Table of electron affinity and minimum direct gap for films that contain beryllium

Below are 8 films that contain beryllium with their electron affinity and minimum direct gap, all computed with HSE06@PBE using GPAW. Relaxation of the structures had been done earlier, with r2SCAN.

```json
[
  {"crystal": "BeSiAs2(110)", "crystal structure": "I-42d", "film": "3.8 Å", "electron affinity (eV)": 4.0, "minimum direct gap (eV)": 2.163},
  {"crystal": "BeCdSn2P4(100)", "crystal structure": "I-4", "film": "8.5 Å", "electron affinity (eV)": 3.7, "minimum direct gap (eV)": 1.542},
  {"crystal": "Zn2BeS3(11-20)", "crystal structure": "P3m1", "film": "5.5 Å", "electron affinity (eV)": 3.4, "minimum direct gap (eV)": 3.769},
  {"crystal": "MgBe2As2(11-20)", "crystal structure": "P-3m1", "film": "7.5 Å", "electron affinity (eV)": 3.4, "minimum direct gap (eV)": 1.728},
  {"crystal": "BeS(110)", "crystal structure": "zinc blende", "film": "20.7 Å", "electron affinity (eV)": 3.2, "minimum direct gap (eV)": 4.265},
  {"crystal": "ZnBeHgTe3(010)", "crystal structure": "Cm", "film": "4.3 Å", "electron affinity (eV)": 3.1, "minimum direct gap (eV)": 2.704},
  {"crystal": "BeSe(110)", "crystal structure": "zinc blende", "film": "3.7 Å", "electron affinity (eV)": 2.5, "minimum direct gap (eV)": 5.056},
  {"crystal": "BeF2(0001)", "crystal structure": "P3_121", "film": "10.6 Å", "electron affinity (eV)": 2.1, "minimum direct gap (eV)": 9.433}
]
```

Of all entries, BeSiAs2(110) reaches the largest electron affinity, 4.0 eV, while BeF2(0001) has the smallest electron affinity, 2.1 eV. In this table, a larger electron affinity usually comes with a smaller minimum direct gap. An exception: BeSiAs2(110) has a larger electron affinity than BeCdSn2P4(100) (4.0 eV against 3.7 eV), yet its minimum direct gap is larger (2.163 eV against 1.542 eV).